Listed here are the gap between filled and empty levels and maximum atomic spin moment of 10 point defects in crystals that contain cadmium. Each value was computed with r2SCAN in VASP.

```
crystal	crystal structure	defect	gap between filled and empty levels (eV)	max. spin moment of an atom (μB)
MnCdSe2	Cm	P-doped, cell of 32 atoms	0.04	4.4
Zn3CdO4	Pm	Cu-doped, cell of 32 atoms	0.40	0.7
RbCdF3	cubic perovskite	Ag-doped, cell of 35 atoms	0.00	0.6
CdS	wurtzite	Ge-doped, cell of 48 atoms	0.62	0.5
CdHClO	P6_3mc	S-doped, cell of 32 atoms	0.00	0.5
Ga4CdO7	C2/c	Hg-doped, cell of 24 atoms	0.47	0.5
Mg2Zn2CdO5	Cm	Mg vacancy (site 2 of 2), cell of 29 atoms	0.00	0.3
Al2CdSe4	I-4	Al vacancy (site 1 of 2), cell of 34 atoms	0.74	0.3
CdTe	zinc blende	Cd-on-Te antisite, cell of 32 atoms	0.00	0.1
CdCl2	–	Cl vacancy, sheet, cell of 35 atoms	0.80	0.1
```

The gap between filled and empty levels does not follow the maximum atomic spin moment in any clear way.